The values of density and volume per atom in the table come from PET-OMat-S calculations in UPET on 10 crystals that contain silicon.

```
crystal	structure	density (g/cm³)	volume per atom (Å³)
Ni4IrSi10	Immm	5.69	13.763
CoPdSiGe	P2_1	7.99	13.819
NbWMoSi6	I4mm	7.13	14.007
W5Si9Sn	Fmm2	9.98	14.316
Nb3Co2NiSi3	P3m1	6.51	15.284
TiSi	rock salt	3.82	16.514
Si6Ge2SnC3	Cm	3.87	16.744
SnSiO4	I-4	3.16	18.444
SiGe2Sn3C2	Cmm2	5.61	20.497
Si3Ge	P-4m2	3.08	21.128
```

A larger volume per atom tends to go with a lower density in this set. One exception involves W5Si9Sn and Ni4IrSi10. The volume per atom of W5Si9Sn is larger (14.316 Å³ against 13.763 Å³), but its density is higher (9.98 g/cm³ against 5.69 g/cm³). W5Si9Sn is the denser of the two although it has the larger volume per atom. The reason is that its atoms are heavier on average, with a mean atomic mass of 86.05 u against 47.19 u for Ni4IrSi10. At 9.98 g/cm³, the density of W5Si9Sn exceeds that of every other crystal here, and at 3.08 g/cm³, the density of Si3Ge falls below all the rest.